Computed with HSE06 (VASP 6.6.1): maximum atomic spin moment and gap between filled and empty levels for 14 point defects in crystals that contain bromine. All structures had been relaxed with PBEsol before these runs.

```
crystal      crystal structure                                                                    defect  max. spin moment of an atom (μB)  gap between filled and empty levels (eV)
CsRbIBr                 P4/mmm                                                                    25% Te                               0.5                                      1.16
CsBr                 CsCl type                                                Te-doped, cell of 32 atoms                               0.5                                      1.23
K2BrCl                  P4/mmm                                              Cl vacancy, cell of 31 atoms                               0.0                                      0.54
Li3Ag3BrCl5               P3m1                                Ag vacancy (site 2 of 3), cell of 35 atoms                               0.1                                      0.00
Cs2InAgBr6               Fm-3m                                                                  8.33% Se                               0.4                                      0.99
AuBr                         –                                                           12.5% Te, sheet                               0.4                                      0.24
LiBrO4                       –                                          S-doped, sheet, cell of 24 atoms                               0.2                                      1.43
Cs6BrCl5                  Cmmm                                                                    10% Se                               0.5                                      1.53
Cs2BrCl                 P4/mmm                            25% S, +1.2% biaxial strain in the (001) plane                               0.5                                      0.00
Li4BrCl3                  C2/m  Br interstitial, +3% biaxial strain in the (001) plane, cell of 33 atoms                               0.4                                      1.86
InBiBr6                      –                                       Bi vacancy, sheet, cell of 31 atoms                               0.4                                      2.18
La2Br3Cl3                   Pm                                                                  16.7% Se                               0.5                                      1.54
LiCrPBr                   P3m1                                                Te-doped, cell of 36 atoms                               3.3                                      0.00
RbBr                 rock salt                                              Br vacancy, cell of 31 atoms                               0.0                                      0.38
```

I see no consistent link between the gap between filled and empty levels and the maximum atomic spin moment in these data.